## Crystals of four elements and their calculated density, formation energy and band gap

For 11 crystals of four elements, the density, formation energy and band gap given below were obtained from PBEsol calculations performed with VASP. The band gaps reported here were calculated with PBEsol, which usually yields values smaller than those measured.

| crystal | structure | density (g/cm³) | formation energy (eV/atom) | band gap (eV) |
|---|---|---|---|---|
| Sr2FeWSe6 | Fm-3m | 6.166 | -0.67 | 0.000 |
| Mg4HgSe2S3 | R3m | 3.743 | -1.10 | 0.840 |
| BaSrNCl | R3m | 4.604 | -1.45 | 1.456 |
| Li3TaNb2O9 | Cm | 4.796 | -2.62 | 2.713 |
| NbWAsP3 | Cm | 7.929 | -0.54 | 0.000 |
| CaLi2PbO4 | I-42m | 5.505 | -1.88 | 1.581 |
| Cu4SiGeS6 | P1 | 4.322 | -0.43 | 0.489 |
| Ti2Ta2Si3Ge | Pm | 8.289 | -0.43 | 0.000 |
| ZrSiGeN4 | Pm | 4.611 | -0.81 | 2.059 |
| Zn6Cd2Se3S5 | P3m1 | 4.850 | -0.69 | 0.767 |
| Co3PtSiGe3 | Pm | 9.684 | -0.43 | 0.000 |

In general, a higher formation energy is accompanied by a smaller band gap. An exception is Cu4SiGeS6: its formation energy (-0.43 eV/atom) is higher than that of Sr2FeWSe6 (-0.67 eV/atom), yet its band gap (0.489 eV) is larger than that of Sr2FeWSe6 (0.000 eV).